For 10 point defects in crystals that contain yttrium, the table gives the maximum gap near the Fermi level and substitution energy as calculated with r2SCAN in VASP.

| crystal | crystal structure | defect | max. gap near the Fermi level (eV) | substitution energy (eV) |
|---|---|---|---|---|
| YScSi2O7 | C2 | Al-doped, cell of 33 atoms | 4.7 | 2.578 |
| LaY2Sc3O9 | Cm | Hf-doped, cell of 30 atoms | 3.6 | 1.526 |
| YScO3 | R32 | N-doped, cell of 30 atoms | 2.6 | 5.442 |
| Y2CN2O2 | P6_3/mmc | Si-doped, cell of 42 atoms | 2.4 | 1.881 |
| Y3TaO7 | Cmcm | Mo-doped, cell of 44 atoms | 1.7 | 3.868 |
| YSb | zinc blende | Ca-doped, cell of 32 atoms | 1.7 | 1.227 |
| YScInN3 | Imm2 | Ti-doped, cell of 54 atoms | 1.5 | -3.083 |
| YSc2In2N5 | Imm2 | O-doped, cell of 30 atoms | 1.5 | -2.304 |
| YN | rock salt | La-doped, cell of 54 atoms | 0.6 | 1.365 |
| YSc2N3 | P2/m | S-doped, cell of 24 atoms | 0.4 | 0.486 |

N-doped YScO3 has the highest substitution energy in the table, 5.442 eV, and Ti-doped YScInN3 the lowest, -3.083 eV. A larger maximum gap near the Fermi level mostly goes with a higher substitution energy in this table. Compare Hf-doped LaY2Sc3O9 with Mo-doped Y3TaO7. The maximum gap near the Fermi level of Hf-doped LaY2Sc3O9 is larger (3.6 eV against 1.7 eV), while its substitution energy is lower (1.526 eV against 3.868 eV). For the 5 crystals that contain oxygen, the substitution energy averages 3.059 eV. The other crystals average -0.462 eV. Each defect is neutral, and its energy is counted for atoms exchanged with the pure elements.